Calculated maximum atomic spin moment and density of states near the Fermi level for films that contain iron

The following table gives calculated values of maximum atomic spin moment and density of states near the Fermi level for 11 films that contain iron. All calculations used PBE and were run in SIESTA 5.4.2. The geometries used here come from an earlier relaxation with PBEsol.

| crystal | crystal structure | film | max. spin moment of an atom (μB) | DOS within 0.2 eV of the Fermi level (states/eV per atom) |
|---|---|---|---|---|
| Fe2NiRu(110) | P4/mmm | 6.3 Å | 2.763 | 1.560 |
| FeSb(10-10) | NiAs type | 10.3 Å | 1.873 | 1.207 |
| Fe2Ni(10-11) | CdI2 type | 9.9 Å | 2.845 | 1.106 |
| GaFe3(111) | Cu3Au type | 6.2 Å | 2.533 | 1.071 |
| FeRu2Sn(110) | Heusler | 6.5 Å | 3.140 | 1.025 |
| FeCo4(100) | C2/m | 10.7 Å | 2.701 | 0.965 |
| FeCo2Ge(110) | Heusler | 4.0 Å | 2.969 | 0.887 |
| FePt(101) | P4/mmm | 8.7 Å | 3.066 | 0.876 |
| FeCoB(010) | Ima2 | 5.0 Å | 2.773 | 0.857 |
| AlFeCo2(110) | Heusler | 8.0 Å | 2.842 | 0.722 |
| FeNi3B4(010) | Amm2 | 7.1 Å | 1.892 | 0.428 |

- Plotting the density of states near the Fermi level against the maximum atomic spin moment for these entries gives no recognizable trend.
- Of all entries, FeRu2Sn(110) has the largest maximum atomic spin moment (3.140 μB) and FeSb(10-10) the smallest (1.873 μB).
- With maximum atomic spin moment values of 1.873 μB and 1.892 μB, FeSb(10-10) and FeNi3B4(010) are almost equal in this respect. Their densities of states near the Fermi level, 1.207 states/eV per atom and 0.428 states/eV per atom, differ clearly.